Degree of spin polarisation near the Fermi level, maximum atomic spin moment and density of states near the Fermi level computed for crystals that contain ruthenium

Table 1 gives calculated values of degree of spin polarisation near the Fermi level, maximum atomic spin moment and density of states near the Fermi level for 18 crystals that contain ruthenium. The calculations used TPSS and were run in VASP 6.6.1. Before these calculations, all structures had been relaxed with PBE. The mean atomic mass is not a calculated result. It follows directly from the chemical formula.

```
crystal            structure  degree of spin polarisation (%)  max. spin moment of an atom (μB)  mean atomic mass (u)  DOS within 0.2 eV of the Fermi level (states/eV per atom)
SmRuSi                P4/nmm                             82.8                               5.4                  93.2                                                       2.16
MnNi4Pt2Ru              Pmm2                             10.4                               3.6                  97.6                                                       1.06
NdRuO3      cubic perovskite                             88.5                               3.1                  58.7                                                       1.49
Fe2NiRu               P4/mmm                             23.7                               2.8                  67.9                                                       1.53
Co2RhRu                   Cm                              2.0                               1.5                  80.5                                                       1.27
Co2RuSi              Heusler                             40.6                               1.5                  61.8                                                       0.83
BaSrRu2O6               Imm2                             70.5                               1.4                  52.3                                                       0.30
BaRu2PbO6               Imm2                             66.8                               1.4                  64.3                                                       0.30
CoIr2Ru                 C2/m                              8.2                               1.3                 136.1                                                       1.12
CoRu                    P2/m                             11.6                               1.3                  80.0                                                       1.45
CoRu                    Cmmm                             13.0                               1.2                  80.0                                                       1.42
TiRuPb2O6             P4/mmm                             13.6                               1.0                  65.9                                                       0.28
AlCdCoRu                P4mm                             49.6                               0.9                  74.8                                                       0.96
NbRuPb2O6             P4/mmm                             67.3                               0.8                  70.4                                                       0.25
Sr2NbRuO6               I4/m                             93.7                               0.8                  46.5                                                       0.32
La2AlRuO6             P4/mmm                             57.7                               0.7                  50.2                                                       0.22
AlCoRuSn                P4mm                             20.6                               0.6                  76.4                                                       0.30
CoNi2RuSi4                Pm                             33.1                               0.4                  48.7                                                       0.38
```

Across the table, the maximum atomic spin moment is largest for SmRuSi and smallest for CoNi2RuSi4. The two values are 5.4 μB and 0.4 μB. In most cases, a larger maximum atomic spin moment goes with a higher density of states near the Fermi level. The trend does not hold for Co2RuSi relative to CoRu (Cmmm). The maximum atomic spin moment is larger for Co2RuSi (1.5 μB) than for CoRu (Cmmm) (1.2 μB). The density of states near the Fermi level of Co2RuSi (0.83 states/eV per atom) is nonetheless lower than that of CoRu (Cmmm) (1.42 states/eV per atom).